# Table of change in volume per atom and substitution energy for point defects in crystals that contain magnesium

Below are change in volume per atom and substitution energy of 12 point defects in crystals that contain magnesium. We calculated them with MACE at the MACE-MPA-0 level.

| crystal | crystal structure | defect | change in volume (%) | substitution energy (eV) |
|---|---|---|---|---|
| CaMgF4 | I4_1md | Au-doped, cell of 24 atoms | -0.004 | 9.57 |
| MgZn3O4 | Pm-3m | N-doped, cell of 32 atoms | -0.191 | 4.07 |
| MgSe | wurtzite | Ag-doped, cell of 48 atoms | 1.327 | 2.32 |
| MgB2 | P6/mmm | Cd-doped, cell of 24 atoms | 1.738 | 2.12 |
| Mg2SeS | R3m | Cd-doped, cell of 28 atoms | 0.730 | 1.42 |
| Mg5Hg3 | P6_3/mcm | Al-doped, cell of 32 atoms | -0.397 | 0.70 |
| MgZnTe2 | P-4m2 | Ga-doped, cell of 32 atoms | -0.378 | 0.66 |
| Mg2SnSe3 | Immm | Bi-doped, cell of 30 atoms | 0.858 | 0.55 |
| Mg3ZnS4 | P-6m2 | Al-doped, cell of 32 atoms | -0.462 | -0.05 |
| LiMg2 | P-3m1 | Ag-doped, cell of 24 atoms | -2.148 | -0.39 |
| Mg5ZnO6 | P2/m | Al-doped, cell of 48 atoms | 0.148 | -1.34 |
| MgZnSi2N4 | P2_1 | O-doped, cell of 32 atoms | 0.840 | -1.98 |

Sorting by change in volume per atom does not bring any clear order into the substitution energy.

No charged defects are considered. Each energy is for atoms exchanged with the pure elements.